**Computed density, volume per atom and formation energy of crystals that contain sulfur**

For 10 crystals that contain sulfur, the density, volume per atom and formation energy given here come from MS-PBEl calculations run in VASP.

| crystal | density (g/cm³) | volume per atom (Å³) | formation energy (eV/atom) |
|---|---|---|---|
| Ta2S5 (C2/m) | 3.93 | 31.5 | -0.61 |
| CdPbS2 (P4/mmm) | 6.66 | 23.9 | -0.38 |
| KScS2 (R-3m) | 2.58 | 23.9 | -1.82 |
| ScInS2 (R-3m) | 3.99 | 23.3 | -1.30 |
| NaScS2 (R-3m) | 2.66 | 20.6 | -1.82 |
| MgCdS2 (P4/mmm) | 4.28 | 19.5 | -0.94 |
| NbS (P6_3/mmc) | 5.52 | 18.8 | -0.34 |
| NbS (rock salt) | 6.52 | 15.9 | -0.35 |
| NbS (I4_1md) | 6.70 | 15.5 | -0.86 |
| NbS (NiAs type) | 6.71 | 15.5 | -0.86 |

- A larger volume per atom generally goes with a lower density across these crystals.
- CdPbS2 and MgCdS2 go against this tendency: CdPbS2 has the larger volume per atom (23.9 Å³ against 19.5 Å³), yet its density is higher (6.66 g/cm³ against 4.28 g/cm³).
- Density equals mean atomic mass over volume per atom. For CdPbS2 the atoms take more room than in MgCdS2, but they are heavier on average (96 u against 50 u), so CdPbS2 is the denser crystal.
- For the 4 crystals that contain niobium, the mean volume per atom comes to 16.4 Å³, while the other crystals give 23.8 Å³.